## Table of formation energy and density for crystals of four elements

The table below gives the formation energy and density for 19 crystals of four elements, all of them calculated with r2SCAN in VASP.

```json
[
  {"crystal": "Si8GeSn2C (Cm)", "formation energy (eV/atom)": 0.35, "density (g/cm³)": 3.463},
  {"crystal": "Ca2CuCl2O2 (I4/mmm)", "formation energy (eV/atom)": -2.34, "density (g/cm³)": 3.644},
  {"crystal": "YSc3Al2N6 (P3m1)", "formation energy (eV/atom)": -1.80, "density (g/cm³)": 4.593},
  {"crystal": "Zn4TeSe2S (Pm)", "formation energy (eV/atom)": -0.77, "density (g/cm³)": 5.158},
  {"crystal": "CdHgAs2P2 (C222)", "formation energy (eV/atom)": -0.05, "density (g/cm³)": 6.021},
  {"crystal": "SiGe2SnO8 (Cmmm)", "formation energy (eV/atom)": -2.07, "density (g/cm³)": 6.041},
  {"crystal": "Y2ScInN4 (Cccm)", "formation energy (eV/atom)": -1.51, "density (g/cm³)": 6.096},
  {"crystal": "HfZnCu2Se4 (I-4)", "formation energy (eV/atom)": -0.76, "density (g/cm³)": 6.218},
  {"crystal": "Ti2TaRuO8 (Pmmm)", "formation energy (eV/atom)": -2.73, "density (g/cm³)": 6.417},
  {"crystal": "Cd3Hg3Te4S2 (Pm)", "formation energy (eV/atom)": -0.37, "density (g/cm³)": 6.527},
  {"crystal": "Ba2TiSnO6 (P4/mmm)", "formation energy (eV/atom)": -2.98, "density (g/cm³)": 6.629},
  {"crystal": "SnPb2Te2Se (P-3m1)", "formation energy (eV/atom)": -0.48, "density (g/cm³)": 7.460},
  {"crystal": "GaIn3Ag3Sb (Pm)", "formation energy (eV/atom)": 0.06, "density (g/cm³)": 7.771},
  {"crystal": "CoNi5Ir2Si8 (Pm)", "formation energy (eV/atom)": -0.54, "density (g/cm³)": 7.971},
  {"crystal": "TiAlBi2O6 (R3)", "formation energy (eV/atom)": -2.24, "density (g/cm³)": 8.265},
  {"crystal": "AlRuBi2O6 (R-3m)", "formation energy (eV/atom)": -1.61, "density (g/cm³)": 8.864},
  {"crystal": "Ti3Al2W3C4 (P-3m1)", "formation energy (eV/atom)": -0.56, "density (g/cm³)": 8.976},
  {"crystal": "TiNbWN3 (Pm)", "formation energy (eV/atom)": -1.25, "density (g/cm³)": 9.929},
  {"crystal": "Ti2Ta2Cu5Ag (P4mm)", "formation energy (eV/atom)": 0.05, "density (g/cm³)": 10.073}
]
```

In this table I find no clear relation between the density and the formation energy.